A survey of minimum direct gap and ionisation energy in sheets that contain silicon

Below, 7 sheets that contain silicon are compared by their minimum direct gap and ionisation energy, each calculated with PBE as implemented in GPAW 26.7.0.

| crystal | minimum direct gap (eV) | ionisation energy (eV) |
|---|---|---|
| CdSiCl6 | 3.78 | 7.6 |
| SiSe2 | 1.08 | 5.7 |
| ZnSiBr6 | 2.36 | 6.8 |
| SiSn2S6 | 1.44 | 6.6 |
| Hg6Si2O7 | 2.27 | 5.6 |
| SiF4 | 6.89 | 10.7 |
| SiSeS | 1.40 | 6.2 |

Among these crystals, SiF4 has the highest ionisation energy at 10.7 eV, while Hg6Si2O7 has the lowest at 5.6 eV. The ionisation energy and the minimum direct gap tend to rise together, with a higher ionisation energy generally accompanied by a larger minimum direct gap. Still, there are departures from the trend, such as SiSeS and Hg6Si2O7. Here SiSeS has the higher ionisation energy, at 6.2 eV against 5.6 eV, while its minimum direct gap is smaller, at 1.40 eV against 2.27 eV.